Values of band gap and ionisation energy were computed with WC in GPAW for 9 films that contain tin. They are listed below. Structural relaxation had been carried out beforehand with r2SCAN.

\begin{tabular}{lrrrr}
\hline
crystal & crystal structure & film & band gap (eV) & ionisation energy (eV) \\
\hline
Si4GeSn(010) & Imm2 & 12.0 Å, H-capped & 0.4 & 4.102 \\
TiSnS4(110) & Imma & 7.5 Å & 0.6 & 6.172 \\
Sn3Te2Se(11-20) & P-3m1 & 8.7 Å & 0.7 & 4.488 \\
GeSnTeSe(11-20) & R3m & 8.4 Å & 0.7 & 4.800 \\
ZnSnAs2(110) & I-42d & 4.1 Å & 0.9 & 5.152 \\
Si3GeSn2(11-20) & P3m1 & 8.2 Å, H-capped & 1.0 & 4.391 \\
SnSiO4(010) & P2\_12\_12 & 7.4 Å & 1.6 & 6.845 \\
Rb2SnBr6(111) & Fm-3m & 6.1 Å & 1.7 & 6.283 \\
Sr2TiSnO6(100) & I4/m & 11.2 Å & 2.7 & 6.340 \\
\hline
\end{tabular}

A larger band gap usually goes together with a higher ionisation energy in this table. One exception is Si3GeSn2(11-20). Its band gap is larger than that of TiSnS4(110) (1.0 eV against 0.6 eV), but its ionisation energy, 4.391 eV, is lower than that of TiSnS4(110), 6.172 eV.